# Values of volume per atom and density for crystals of space group Pm-3m

For 10 crystals of space group Pm-3m, the table gives the volume per atom and density as calculated with PBEsol in VASP 6.6.1. Unlike the other columns, the mean atomic mass is fixed by the formula alone.

```
crystal,volume per atom (Å³),mean atomic mass (u),density (g/cm³)
Pb,32.2,207.2,10.7
Sc,24.9,45.0,3.0
I,38.4,126.9,5.5
Ca3PbO,22.2,68.7,5.1
Tl,30.9,204.4,11.0
CaB6,10.1,15.0,2.5
Si,15.8,28.1,2.9
Be,10.2,9.0,1.5
KSi6,28.7,29.7,1.7
Na3TeH,20.9,39.5,3.1
```

No crystal in the table exceeds the volume per atom of I (38.4 Å³), and none falls below that of CaB6 (10.1 Å³). On the whole, the mean atomic mass rises with the volume per atom, though not in every case. A counterexample is KSi6, whose volume per atom of 28.7 Å³ is larger than the 22.2 Å³ of Ca3PbO, while its mean atomic mass, 29.7 u, is lower than the 68.7 u found for Ca3PbO.